### Calculated mean nearest-neighbour distance and minimum optical phonon frequency for crystals of space group C2/m

Let's start with the table. It holds the mean nearest-neighbour distance and minimum optical phonon frequency of 11 crystals of space group C2/m, all computed with SevenNet-l3i5 in SevenNet.

| crystal | mean nearest-neighbour distance (Å) | min. optical phonon at Γ (cm⁻¹) |
|---|---|---|
| Sr2TaRuO6 | 2.1180 | 50 |
| Pb4SeS3 | 3.0144 | 23 |
| FeNiMo4B4 | 2.0930 | 141 |
| Pb2TeO5 | 2.0417 | -40 |
| Nb8Ag2O21 | 2.0007 | 36 |
| SiGeSn2O8 | 1.8887 | 122 |
| LiFeS2O8 | 1.5613 | -101 |
| NaLiAl2O4 | 2.0046 | 184 |
| Ni3Pd2 | 2.5183 | 105 |
| Cd4PbS5 | 2.7429 | 44 |
| Zn2Cd5O7 | 2.2281 | -114 |

In this table there is no clear connection between the mean nearest-neighbour distance and the minimum optical phonon frequency. If you scan the mean nearest-neighbour distance column, the top value belongs to Pb4SeS3 with 3.0144 Å and the bottom value to LiFeS2O8 with 1.5613 Å. For Nb8Ag2O21 and NaLiAl2O4 the mean nearest-neighbour distance is almost equal, 2.0007 Å versus 2.0046 Å. The minimum optical phonon frequency is not: 36 cm⁻¹ versus 184 cm⁻¹. Look at the signs first. Imaginary phonon frequencies get printed as negative numbers, so a minus sign in this table means the crystal isn't stable in this arrangement.